Electron affinity and band gap of films that contain tellurium

The following table gives calculated values of electron affinity and band gap for 12 films that contain tellurium. All calculations used LAK and were run in VASP 6.6.1. Before the calculations, each structure was relaxed using r2SCAN.

| crystal | crystal structure | film | electron affinity (eV) | band gap (eV) |
|---|---|---|---|---|
| SrTe(001) | – | 13 Å, Sr at the surface | 2.4 | 2.38 |
| Rb2TeCl6(111) | Fm-3m | 18.3 Å | 3.4 | 2.93 |
| ZnTe(110) | zinc blende | 4.3 Å | 2.8 | 2.72 |
| SrCaTe2(110) | P4/mmm | 9.7 Å | 2.4 | 2.39 |
| Cd3Te2Se(010) | Imm2 | 13.5 Å | 4.0 | 1.64 |
| Hg5TeSe4(100) | I-4m2 | 8.8 Å | 4.6 | 0.77 |
| HgCdTe2(11-20) | P3m1 | 6.9 Å | 3.8 | 1.66 |
| Cd2TeSe(11-20) | P3m1 | 8.9 Å | 3.8 | 2.01 |
| SnPbTe2(110) | P4/mmm | 6.4 Å | 3.2 | 0.92 |
| Ge2SnTe2Se(11-20) | P3m1 | 4.2 Å | 3.8 | 1.06 |
| MgCd2Te2Se(010) | Cm | 11.2 Å | 3.6 | 2.27 |
| MgHg2Te3(100) | I-4m2 | 9.2 Å | 4.0 | 1.28 |

The mean electron affinity is 4.1 eV over the 3 crystals that contain mercury and 3.3 eV over the rest. Crystals with a larger electron affinity tend to have a smaller band gap. An exception: HgCdTe2(11-20) has a larger electron affinity than SnPbTe2(110) (3.8 eV and 3.2 eV), but the band gap of HgCdTe2(11-20), 1.66 eV, is larger than that of SnPbTe2(110), 0.92 eV.